### Volume per atom and effective hole mass of crystals that contain aluminium

I ran PBE calculations in VASP on 9 crystals that contain aluminium to get their volume per atom and effective hole mass. The table gives the results.

| crystal | structure | volume per atom (Å³) | hole mass (mₑ) |
|---|---|---|---|
| AlIn5WO12 | P1 | 12.3 | 3.4 |
| BaAl2SnO6 | R32 | 11.5 | 1.2 |
| YSc2AlGa2N6 | Pmm2 | 11.2 | 0.5 |
| TaNbAl2Pb4O12 | I4/mmm | 12.5 | 0.5 |
| YScAlN3 | I4mm | 12.0 | 0.4 |
| Al3BP4 | Cm | 18.4 | 0.4 |
| AlGa5P6 | P3m1 | 20.9 | 0.3 |
| AlGa3AsP3 | Cm | 21.5 | 0.2 |
| AlIn3P4 | Pmm2 | 24.9 | 0.2 |

Of all entries, AlIn3P4 comes out with the largest volume per atom (24.9 Å³), while YSc2AlGa2N6 has the smallest (11.2 Å³). Crystals with a larger volume per atom mostly have a smaller effective hole mass, though not without exceptions. Compare AlIn5WO12 with YSc2AlGa2N6: the first has the larger volume per atom (12.3 Å³ against 11.2 Å³) and still the larger effective hole mass (3.4 mₑ against 0.5 mₑ). TaNbAl2Pb4O12 and YScAlN3 are another exception: TaNbAl2Pb4O12 has the larger volume per atom (12.5 Å³ against 12.0 Å³), yet its effective hole mass is larger (0.5 mₑ against 0.4 mₑ).

Measured volumes are usually slightly smaller than those from PBE, so the densities given here are likely slightly too low.